## Band gaps for a set of crystals of space group R3 that contain phosphorus

The table below lists the band gaps of 10 crystals of space group R3 that contain phosphorus, calculated with PBE in GPAW 26.7.0. The mean atomic mass is not a result of the calculations but follows directly from the formula.

```
crystal	band gap (eV)	mean atomic mass (u)
BaCo2AsPO8	0.00	37.62
Co3PO4F3	0.35	29.89
Ga2InP3	0.84	57.86
In6SbAs4P	0.00	95.11
NaLiNbPS6	0.71	34.62
In6AsP5	0.32	76.56
TaNbMoP3	0.00	77.12
Li2NbPO6	2.99	23.38
Al2InP3	1.73	43.62
Al6AsP5	1.90	32.64
```

Crystals with a larger band gap mostly have a lower mean atomic mass. Not every pair follows the pattern. For Al2InP3 and Co3PO4F3, the band gaps are 1.73 eV and 0.35 eV, so Al2InP3 has the larger band gap, yet the mean atomic masses are 43.62 u and 29.89 u, and the mean atomic mass of Al2InP3 is the higher one. Likewise, Ga2InP3 has a larger band gap than BaCo2AsPO8 (0.84 eV and 0.00 eV), and yet the mean atomic mass of Ga2InP3, 57.86 u, is higher than that of BaCo2AsPO8, 37.62 u. It is common for PBE to give band gaps that are smaller than measured ones. Some of the crystals here exist only on paper, and calculations of this kind cannot show whether all of them can be made.